This section treats 16 films with (001) faces. The table gives their surface energy, mean nearest-neighbour distance and density of states near the Fermi level, each computed with PBE in VASP 6.6.1.

```
crystal       crystal structure    film  surface energy (J/m²)  mean nearest-neighbour distance (Å)  DOS within 0.2 eV of the Fermi level (states/eV per atom)
NaIn(001)                 Fd-3m   3.7 Å                   0.35                                3.146                                                        0.5
LuBi(001)             rock salt  15.6 Å                   0.48                                3.067                                                        0.1
CaAg(001)                  Cmcm   7.0 Å                   0.64                                3.014                                                        0.6
Ta(001)                     bcc   6.6 Å                   2.73                                2.793                                                        1.3
PdBiSb(001)                 P-1  19.0 Å                   0.33                                2.790                                                        0.5
Pd(001)                     fcc   7.8 Å                   1.52                                2.764                                                        2.2
Pd3Pt2(001)                Immm   7.0 Å                   1.57                                2.713                                                        2.1
Mo(001)                     bcc  12.6 Å                   3.21                                2.661                                                        0.9
NiCu5(001)                 P2/m  12.5 Å                   1.33                                2.525                                                        0.5
Fe2CoRh(001)               Cmcm   6.2 Å                   2.04                                2.467                                                        0.7
Fe2Co3(001)              I4/mmm  14.2 Å                   2.34                                2.414                                                        0.7
ZrTa2C3(001)               Immm  19.3 Å                   3.64                                2.232                                                        0.3
HfN(001)              rock salt  15.9 Å                   1.47                                2.224                                                        0.3
Ta2NbC3(001)               Immm  14.3 Å                   3.30                                2.189                                                        0.4
IrO2(001)                rutile   8.0 Å                   2.42                                1.942                                                        0.9
VO2(001)               P4_2/mnm   7.1 Å                   1.23                                1.836                                                        0.5
```

The density of states near the Fermi level spans a range from 0.1 states/eV per atom for LuBi(001) to 2.2 states/eV per atom for Pd(001). In this table the density of states near the Fermi level and the surface energy show no clear relation. The mean density of states near the Fermi level is 1.6 states/eV per atom among the 3 crystals that contain palladium and 0.6 states/eV per atom among the others.